Computed values for crystals of space group C2/m: band gap and density

The table below covers 9 crystals of space group C2/m. For each one it gives the band gap and density as I computed them with PBE in CP2K.

| crystal | band gap (eV) | density (g/cm³) |
|---|---|---|
| TaGa6W | 0.00 | 10.239 |
| TaNb2C3 | 0.00 | 9.875 |
| TaNb5N6 | 0.00 | 9.260 |
| LuYNi4Si4 | 0.00 | 6.833 |
| BaHfAg2O4 | 1.95 | 6.678 |
| GeSn3O8 | 0.22 | 6.368 |
| Y2Hf2O7 | 4.46 | 5.974 |
| MgZn2Cd2S5 | 0.23 | 4.755 |
| Si | 0.30 | 2.201 |

The 3 crystals that contain oxygen have a mean band gap of 2.21 eV, the others one of 0.09 eV. As a rough trend, the entries with a higher density have a smaller band gap. One case that doesn't fit is BaHfAg2O4 compared with MgZn2Cd2S5. The density of BaHfAg2O4 is 6.678 g/cm³ and that of MgZn2Cd2S5 is 4.755 g/cm³, but the band gap of BaHfAg2O4 (1.95 eV) is larger than the 0.23 eV of MgZn2Cd2S5.